Calculations with MACE-MPA-0 in MACE provide the Debye temperature, elastic constant C44, elastic constant C11 and density of 14 crystals of space group I4/mmm, which are given in the table below.

```
crystal   elastic Debye temperature (K)  C44 (GPa)  C11 (GPa)  density (g/cm³)
InAu2                               133      16.26      92.92           14.091
V4Pd5                               346      93.46     246.34            9.347
CuPdSn                              233      35.93     128.47            9.290
CoCu2                               380      94.02     259.94            8.859
NbAl5Ir2                            441      91.05     269.53            8.454
TiNb2N3                             597      74.95     418.08            7.283
V7Ru                                433      53.11     300.90            7.059
La2CoO4                             395      56.72     201.19            6.908
V7Cu                                374      42.66     226.60            6.655
ThAl8Fe4                            484      59.03     251.59            5.710
Sc2TeO2                             360      15.66     193.68            5.076
Al2Fe                               634     149.07     218.61            4.889
Mg4ZnO5                             762     120.81     302.46            4.125
LiAl3                               451      23.61      96.66            2.242
```

The density ranges from 2.242 g/cm³ for LiAl3 to 14.091 g/cm³ for InAu2. In general, a higher density goes together with a lower Debye temperature. NbAl5Ir2 and Sc2TeO2 form an exception: with density values of 8.454 g/cm³ and 5.076 g/cm³, the Debye temperature of NbAl5Ir2 (441 K) is higher than that of Sc2TeO2 (360 K). For the 4 crystals that contain aluminium, the density averages 5.324 g/cm³, against 7.869 g/cm³ for the other crystals.